The Poisson's ratio, bulk modulus and minimum optical phonon frequency of 12 crystals that contain boron were calculated with SevenNet-0, using SevenNet 0.13.0, and are collected in the table. The mean atomic mass is fixed by the formula and is not an output of the calculations.

```
crystal	structure	Poisson's ratio	mean atomic mass (u)	bulk modulus (GPa)	min. optical phonon at Γ (cm⁻¹)
Pb3BPO3	P6_3/mmc	0.345	89	59.5	-35
Al5BAs6	Pmm2	0.294	50	70.7	64
La3Fe4Ir4B6	Fmm2	0.362	87	179.2	65
GaB4AsP4	R3m	0.326	31	124.2	68
Al2InB3N6	P3m1	0.324	24	194.1	70
B6Sb2AsP3	Pm	0.328	40	126.7	82
FeNi3B4	Cm	0.384	34	257.3	105
AlBSbN	P3m1	0.313	43	79.8	116
AlB4N5	R3m	0.277	14	351.6	158
AlBAsN	P3m1	0.345	32	141.1	161
FeCoB2	Amm2	0.348	34	275.7	183
B2PN	R3m	0.358	17	249.0	265
```

The bulk modulus ranges from 59.5 GPa for Pb3BPO3 to 351.6 GPa for AlB4N5. Where the bulk modulus is higher, the minimum optical phonon frequency is mostly higher too.

Compare La3Fe4Ir4B6 with AlBSbN: the bulk modulus is 179.2 GPa and 79.8 GPa respectively, so La3Fe4Ir4B6 has the higher bulk modulus, yet its minimum optical phonon frequency is lower (65 cm⁻¹ against 116 cm⁻¹). Averaged over the 4 crystals that contain arsenic, the bulk modulus is 115.7 GPa, against 205.8 GPa for the rest.

Where a phonon frequency is listed as negative, the frequency is in fact imaginary. It follows that the structure cannot be stable in this form.